## Calculation of gap between filled and empty levels and outward shift of the neighbours for point defects in crystals that contain magnesium

The gap between filled and empty levels and outward shift of the neighbours of 11 point defects in crystals that contain magnesium were obtained from r2SCAN calculations performed with VASP 6.6.1 and are collected in the table.

| crystal | crystal structure | defect | gap between filled and empty levels (eV) | mean outward shift of neighbours (Å) |
|---|---|---|---|---|
| MgPb3Se4 | R-3m | Pb vacancy (site 2 of 2), cell of 31 atoms | 0.0 | 0.04 |
| MgZn7O8 | Cm | Zn vacancy (site 1 of 5), cell of 31 atoms | 0.0 | 0.20 |
| KMgBi | P4/nmm | Bi vacancy, cell of 23 atoms | 0.0 | -0.10 |
| Ca2Mg4Bi3As | P3m1 | Bi vacancy (site 3 of 3), cell of 29 atoms | 0.0 | -0.11 |
| Mg2Ge | antifluorite | Ge-on-Mg antisite, cell of 24 atoms | 0.0 | 0.01 |
| MgZn5O6 | R3 | Zn vacancy (site 2 of 3), cell of 23 atoms | 0.0 | 0.21 |
| MgGeCS | Pmm2 | Ge vacancy, cell of 31 atoms | 0.3 | 0.33 |
| Mg3Zn2CdO6 | P3m1 | Zn-on-Mg antisite (site 2 of 3), cell of 36 atoms | 1.4 | 0.01 |
| MgZn3CdSe5 | Imm2 | Cd-on-Zn antisite (site 2 of 3), cell of 30 atoms | 1.8 | 0.16 |
| Mg2ZnCd2Te5 | Cm | Te vacancy (next to 1 Cd, 2 Mg and 1 Zn), cell of 29 atoms | 2.0 | -0.24 |
| MgCdS2 | R-3m | Mg-on-Cd antisite, cell of 28 atoms | 2.1 | -0.06 |

The outward shift of the neighbours and the gap between filled and empty levels appear to be unrelated within this set. Of all entries, the Ge vacancy in MgGeCS has the largest outward shift of the neighbours and the Te vacancy in Mg2ZnCd2Te5 the smallest, with 0.33 Å and -0.24 Å respectively.